**Minimum direct gap, electron affinity and surface energy relative to the bulk and H2 of films with (11-20) faces that contain germanium**

The table lists the minimum direct gap, electron affinity and surface energy relative to the bulk and H2 of 9 films with (11-20) faces that contain germanium. We calculate all values with r2SCAN in GPAW.

| crystal | crystal structure | film | minimum direct gap (eV) | electron affinity (eV) | surface energy against bulk and H2 (J/m²) |
|---|---|---|---|---|---|
| Si3GeSn2(11-20) | P3m1 | 8.2 Å, H-capped | 1.216 | 3.419 | 0.011 |
| SiGeSn2(11-20) | P3m1 | 8.4 Å, H-capped | 1.359 | 3.510 | 0.109 |
| Si4GeSn(11-20) | P3m1 | 6.1 Å, H-capped | 1.682 | 3.246 | 0.148 |
| Si3Ge2Sn(11-20) | P3m1 | 6.0 Å, H-capped | 1.718 | 3.152 | 0.197 |
| Si2Ge(11-20) | P3m1 | 7.8 Å, H-capped | 1.459 | 3.312 | 0.198 |
| Si2GeSn(11-20) | P3m1 | 8.2 Å, H-capped | 2.108 | 3.253 | 0.201 |
| SiGe(11-20) | P-6m2 | 11.7 Å, H-capped | 1.824 | 3.324 | 0.254 |
| SiGe3(11-20) | R3m | 6.0 Å, H-capped | 1.742 | 3.043 | 0.297 |
| Ge(11-20) | P6_3/mmc | 6.1 Å, H-capped | 2.633 | 2.839 | 0.360 |

Most crystals follow one pattern here: the larger the minimum direct gap, the higher the surface energy relative to the bulk and H2. The trend breaks for Si2GeSn(11-20) and SiGe3(11-20). Although the minimum direct gap of Si2GeSn(11-20) is larger (2.108 eV, compared with 1.742 eV for SiGe3(11-20)), the surface energy relative to the bulk and H2 of Si2GeSn(11-20) is lower (0.201 J/m², compared with 0.297 J/m²).